**Elastic constant C11, elastic constant C44 and minimum optical phonon frequency of crystals that contain potassium**

Each of the 10 crystals that contain potassium below appears with its elastic constant C11, elastic constant C44 and minimum optical phonon frequency. The values come from calculations with MACE-MPA-0 in MACE.

```
crystal    structure  C11 (GPa)  C44 (GPa)  min. optical phonon at Γ (cm⁻¹)
K2WCl2F4      P4/mmm      81.53        3.3                            11.07
KHgAs3O6          R3      24.38        4.7                            48.89
Rb2K2Br2O     I4/mmm      25.72        5.2                            42.85
KAg2PS4        I-42m      61.33       12.6                            20.67
KBa2BrO6       Fm-3m     152.32       25.5                            28.87
K2SrSb2O7     I4/mmm     195.63       32.9                            92.52
KLaZr2O6      P4/mmm     291.80       61.7                           -95.94
KYHf2O6        Fm-3m     335.48       67.5                          -288.93
KSn2BiO6       Fm-3m     290.82       74.5                          -253.08
KLaTi2O6      P4/mmm     307.51       94.1                           -73.35
```

At the top of the range in minimum optical phonon frequency stands K2SrSb2O7 with 92.52 cm⁻¹. At the bottom stands KYHf2O6 with -288.93 cm⁻¹. The table shows a tendency for the minimum optical phonon frequency to decrease as the elastic constant C11 increases.

K2SrSb2O7 and KAg2PS4 run against this trend: K2SrSb2O7 has the higher elastic constant C11 (195.63 GPa against 61.33 GPa), yet its minimum optical phonon frequency is higher, 92.52 cm⁻¹ against 20.67 cm⁻¹. The comparison of KLaTi2O6 with KSn2BiO6 gives a further counterexample. Here KLaTi2O6 has the higher elastic constant C11 (307.51 GPa against 290.82 GPa), and its minimum optical phonon frequency nonetheless is higher (-73.35 cm⁻¹ against -253.08 cm⁻¹). With almost equal elastic constant C11 (291.80 GPa for KLaZr2O6, 290.82 GPa for KSn2BiO6), the two crystals still reach quite different values of minimum optical phonon frequency, -95.94 cm⁻¹ and -253.08 cm⁻¹.

We report imaginary phonon frequencies with a minus sign. A negative entry thus signals that the structure, as given, is not stable.